Computed ionisation energy and minimum direct gap, films with (110) faces

This table gives calculated ionisation energy and minimum direct gap of 10 films with (110) faces. The calculations were done with r2SCAN in VASP 6.6.1.

| crystal | crystal structure | film | ionisation energy (eV) | minimum direct gap (eV) |
|---|---|---|---|---|
| LaBiTe2O(110) | P4/nmm | 8.5 Å | 4.542 | 0.6 |
| HfNiGe(110) | half-Heusler | 8.2 Å | 4.155 | 0.3 |
| SnPbTe2(110) | P4/mmm | 9.5 Å | 4.208 | 0.5 |
| BeSe(110) | zinc blende | 7.3 Å | 6.336 | 3.7 |
| HfSnO4(110) | I4_1md | 9.6 Å | 8.158 | 3.0 |
| Al2SbAs(110) | – | 9 Å, As at the surface | 5.232 | 1.3 |
| InAgS2(110) | I-42d | 4.2 Å | 6.341 | 2.6 |
| AgBr(110) | rock salt | 14.0 Å | 5.684 | 1.3 |
| In2SbAs(110) | I-42d | 11.2 Å | 4.914 | 0.9 |
| CuSi2N3(110) | Cmc2_1 | 9.5 Å | 4.591 | 2.4 |

In general, the ionisation energy increases with the minimum direct gap, though not in every case. The trend does not always hold. CuSi2N3(110) has a larger minimum direct gap than Al2SbAs(110) (2.4 eV against 1.3 eV), yet its ionisation energy is lower: 4.591 eV compared with 5.232 eV. No crystal in the table exceeds the minimum direct gap of BeSe(110), 3.7 eV, and none falls below that of HfNiGe(110), 0.3 eV.